The table below gives elastic constant C12, volume per atom and elastic constant C13 for 11 crystals that contain oxygen. All values were obtained from rev-vdW-DF2 calculations carried out in Quantum ESPRESSO 7.5.

```
crystal           C12 (GPa)  volume per atom (Å³)  C13 (GPa)
SnPbO2 (P4mm)          74.5                  19.1      15.69
PdO2 (CdI2 type)       81.2                  11.5      30.08
Si3SnO6 (R3)           78.6                  13.2       7.48
MgPbO2 (P4mm)          84.9                  17.8      13.21
SnPb3O6 (R3)           75.5                  16.7      40.72
SnO (P4/nmm)           84.6                  18.0      14.51
CdH2O2 (P-3m1)         53.2                  10.1      21.64
Cd3H4O5 (P-3m1)        57.3                  10.9      20.65
ZnO (P4_2/mnm)        101.9                  12.6     117.64
ZnSnO2 (P4mm)          91.5                  17.3      14.14
MgH2O2 (P-3m1)         45.1                   8.1      12.46
```

The values of the elastic constant C13 span a range between Si3SnO6, at 7.48 GPa, and ZnO, at 117.64 GPa. No systematic connection between the elastic constant C13 and the volume per atom is apparent in these results.